Films with (001) faces: calculated minimum direct gap and ionisation energy

Calculations with vdW-DF-C09 in SIESTA 5.4.2 give the minimum direct gap and ionisation energy listed below for 6 films with (001) faces. Prior to the calculations, each crystal structure had been relaxed with PBEsol.

```
crystal       crystal structure             film  minimum direct gap (eV)  ionisation energy (eV)
SiGeO4(001)                P2_1           21.1 Å                     2.90                   7.969
TiO2(001)              I4_1/amd           12.0 Å                     1.79                   6.072
Mg2ZnO3(001)               C2/m           17.0 Å                     2.59                   5.523
Si(001)                    C2/m  4.7 Å, H-capped                     2.03                   5.289
HfO2(001)              P4_2/mnm            8.0 Å                     3.31                   5.080
SrZnO2(001)                Pnma           16.9 Å                     2.09                   4.995
```

There is no clear tendency linking the minimum direct gap to the ionisation energy here. The minimum direct gap is largest for HfO2(001), at 3.31 eV, and smallest for TiO2(001), at 1.79 eV.